This report covers 14 crystals of two elements. Their density and volume per atom were obtained from r2SCAN+rVV10 calculations carried out in VASP and are given in the following table.

| crystal | structure | density (g/cm³) | volume per atom (Å³) |
|---|---|---|---|
| ReB | Cmcm | 16.235 | 10.08 |
| Mo2N | R-3m | 9.545 | 11.94 |
| GaIr | CsCl type | 15.777 | 13.78 |
| Cu3Sn | Pmmn | 9.232 | 13.91 |
| PdRh | P4/mmm | 12.212 | 14.23 |
| NaF | zinc blende | 2.196 | 15.87 |
| NiSe2 | Pbca | 7.024 | 17.07 |
| TaAs | I4_1md | 12.277 | 17.30 |
| LaN | rock salt | 6.866 | 18.49 |
| InAs | P4/nmm | 6.493 | 24.26 |
| Ge3Sn | Imm2 | 5.491 | 25.45 |
| ReTe2 | CdI2 type | 9.481 | 25.77 |
| GeSe | P3m1 | 4.779 | 26.34 |
| LaP | rock salt | 5.097 | 27.67 |

At the upper end of the range, LaP reaches a volume per atom of 27.67 Å³. At the lower end stands ReB, with 10.08 Å³. The table shows a tendency for the volume per atom to decrease as the density increases, though not without exceptions. This does not hold for ReTe2 and NaF. The density is 9.481 g/cm³ for ReTe2 and 2.196 g/cm³ for NaF, while the volume per atom is 25.77 Å³ and 15.87 Å³, so the volume per atom of ReTe2 is larger. Since density is the mean atomic mass divided by the volume per atom, the greater mean atomic mass of ReTe2 (147 u, against 21 u for NaF) more than offsets its larger volume per atom and makes it the denser crystal. Mo2N and ReTe2 have nearly the same density (9.545 g/cm³ and 9.481 g/cm³) but clearly different values of volume per atom (11.94 Å³ and 25.77 Å³).